We ran PBEsol calculations in the unnamed plane-wave code for 13 vanadium vacancies, and the table gives their maximum shift of a host atom and outward shift of the neighbours.

```
crystal	crystal structure	defect	max. shift of a host atom (Å)	mean outward shift of neighbours (Å)
Na3VO4	I-42m	V vacancy, cell of 31 atoms	1.405	-0.46
TaV2	cubic Laves	V vacancy, cell of 23 atoms	0.170	-0.15
V15Ru	Pm-3m	V vacancy (site 1 of 4), cell of 31 atoms	0.143	-0.14
NbV2Te6	C2/m	V vacancy, cell of 26 atoms	0.430	-0.09
VMoB4	Pmmm	V vacancy, cell of 23 atoms	0.052	-0.04
V3Si	Pm-3n	V vacancy, cell of 31 atoms	0.176	0.01
Ta3V3B4	P2/m	V vacancy (6-fold site), cell of 29 atoms	0.102	0.07
MgVO2	C2/m	V vacancy, cell of 31 atoms	0.163	0.09
VCrO3	R3c	V vacancy, cell of 39 atoms	0.156	0.14
Sr2VO4	I4/mmm	V vacancy, cell of 34 atoms	0.330	0.16
TiVO4	Pc	V vacancy, cell of 35 atoms	0.351	0.16
CsVBr3	P6_3/mmc	V vacancy, cell of 29 atoms	0.406	0.30
NbVO5	Cc	V vacancy, cell of 27 atoms	0.899	0.33
```

The maximum shifts of a host atom do not follow the outward shifts of the neighbours in any recognisable pattern. No crystal here exceeds the outward shift of the neighbours of the V vacancy in NbVO5, which is 0.33 Å, and none falls below that of the V vacancy in Na3VO4, which is −0.46 Å.